## Calculated defect formation energy and maximum atomic spin moment of point defects in crystals that contain nickel

VASP was used with r2SCAN to calculate the defect formation energy and maximum atomic spin moment of the 10 point defects in crystals that contain nickel tabulated below.

```
crystal    crystal structure                                      defect  defect formation energy (eV)  max. spin moment of an atom (μB)
NiWO4                   P2/c                Ni vacancy, cell of 23 atoms                         4.902                              1.44
MnNiO3                   R-3                Mn vacancy, cell of 39 atoms                         8.610                              2.75
Li2NiO2                 Immm                Li vacancy, cell of 44 atoms                         2.883                              0.11
CoNi                    R-3m         Co-on-Ni antisite, cell of 32 atoms                        −0.052                              1.94
FeNi2Pd               P4/mmm         Ni-on-Fe antisite, cell of 32 atoms                         0.574                              3.30
Fe3Ni             Cu3Au type         Fe-on-Ni antisite, cell of 32 atoms                         0.339                              2.88
CoNi3Si8              I4/mmm         Co-on-Si antisite, cell of 24 atoms                         0.775                              1.76
Ni20Sn3B6              Fm-3m  Ni vacancy (3-fold site), cell of 28 atoms                         1.448                              0.00
MnNiSb          half-Heusler         Sb-on-Ni antisite, cell of 24 atoms                         3.712                              4.01
AlNi3             Cu3Au type                Ni vacancy, cell of 31 atoms                         1.878                              0.42
```

The values of defect formation energy span from −0.052 eV (the Co-on-Ni antisite in CoNi) up to 8.610 eV (the Mn vacancy in MnNiO3). Sorting by maximum atomic spin moment does not bring the values of defect formation energy into any recognisable order. The defects are treated as neutral. Atoms added or removed are taken from or returned to the pure elements.